# Computed shear modulus and volume per atom for a set of crystals that contain tantalum

The table lists the shear modulus and volume per atom of 9 crystals that contain tantalum, calculated with PBE in the unnamed code.

| crystal | structure | shear modulus (GPa) | volume per atom (Å³) |
|---|---|---|---|
| TaN | I4_1md | 252.62 | 10.93 |
| ZrTa3C4 | P2_1/m | 202.19 | 11.60 |
| Ta2AsP | Imm2 | 106.71 | 16.73 |
| ScTaO4 | Cmmm | 93.89 | 12.14 |
| TaW | Cmmm | 73.03 | 17.02 |
| LuScTa2O8 | C2 | 63.67 | 11.73 |
| CaLaTa2O6 | Fm-3m | 32.43 | 13.26 |
| TaSbP4O10 | Pc | 18.85 | 15.39 |
| Rb2TaCl6 | Fm-3m | 5.07 | 30.47 |

Among the listed crystals, the shear modulus of TaN is highest and that of Rb2TaCl6 is lowest, with 252.62 GPa and 5.07 GPa respectively. Crystals with a larger volume per atom tend to have a lower shear modulus. One deviation is found for Ta2AsP and LuScTa2O8. The volume per atom is 16.73 Å³ for Ta2AsP and 11.73 Å³ for LuScTa2O8, while the shear modulus is 106.71 GPa and 63.67 GPa, so the shear modulus of Ta2AsP is higher despite its larger volume per atom. When the table is divided into the 4 crystals that contain oxygen and the rest, mean values of the shear modulus of 52.21 GPa and 127.92 GPa are found. A similar volume per atom does not imply a similar shear modulus, as seen for ZrTa3C4 (11.60 Å³, 202.19 GPa) and LuScTa2O8 (11.73 Å³, 63.67 GPa).